## Formation energy and volume per atom across crystals of space group P-6m2 that contain carbon

Below you'll find formation energy and volume per atom for 9 crystals of space group P-6m2 that contain carbon. These are calculated values (PET-OMAD-S, run in UPET).

| crystal | formation energy (eV/atom) | volume per atom (Å³) |
|---|---|---|
| NbAlC2 | 0.15 | 10.698 |
| Nb2SiC | -0.41 | 13.575 |
| W2SiC | -0.12 | 12.344 |
| NbVCN | -0.74 | 11.417 |
| TaNb2C3 | -0.26 | 11.327 |
| Hf2Ta2CN3 | -1.31 | 11.221 |
| Ti4AlGaC2 | -0.80 | 13.476 |
| TaMoCN | -0.47 | 12.101 |
| TiAlMoC | -0.55 | 13.169 |

The formation energy and the volume per atom don't appear to be related in any obvious way here. Of all the crystals listed, NbAlC2 has the highest formation energy and Hf2Ta2CN3 the lowest formation energy: 0.15 eV/atom and -1.31 eV/atom, respectively. Averaged over the 3 crystals that contain nitrogen, the formation energy is -0.84 eV/atom, compared with -0.33 eV/atom for the others.